The following values of mean nearest-neighbour distance and surface energy for 11 films with (0001) faces are calculated, not measured. The calculations used PBE as implemented in Quantum ESPRESSO.

```
crystal       crystal structure    film  mean nearest-neighbour distance (Å)  surface energy (J/m²)
Tc(0001)                    hcp  17.6 Å                               2.6217                  2.223
Ag(0001)               P6_3/mmc   7.3 Å                               2.9200                  0.722
Na3Sb(0001)            P6_3/mmc  14.3 Å                               3.1233                  0.257
LiMg2(0001)            P6_3/mmc   7.6 Å                               3.1018                  0.661
LaCl3(0001)              P6_3/m   8.8 Å                               2.8154                  0.270
Al2O3(0001)                R-3c  13.1 Å                               1.8301                  1.518
MgSnO3(0001)                R-3   4.8 Å                               1.9535                  0.805
Rh2S3(0001)                R-3c  10.6 Å                               2.2966                  0.977
Te(0001)                 P3_121   9.9 Å                               2.8332                  0.352
Ru(0001)                    hcp  12.9 Å                               2.6123                  2.623
In3Pd2(0001)              P-3m1   5.6 Å                               2.8299                  0.761
```

Na3Sb(0001) has the largest mean nearest-neighbour distance in the table, at 3.1233 Å, while Al2O3(0001) has the smallest, at 1.8301 Å. Where the mean nearest-neighbour distance is larger, the surface energy is usually lower, although the relation is not strict. Tc(0001) and MgSnO3(0001) run against this trend. The mean nearest-neighbour distance of Tc(0001) is larger (2.6217 Å versus 1.9535 Å), while its surface energy is higher (2.223 J/m² versus 0.805 J/m²). Comparing Ag(0001) with LaCl3(0001) gives a further exception. Although the mean nearest-neighbour distance is larger for Ag(0001) (2.9200 Å) than for LaCl3(0001) (2.8154 Å), the surface energy of Ag(0001) (0.722 J/m²) is higher than that of LaCl3(0001) (0.270 J/m²).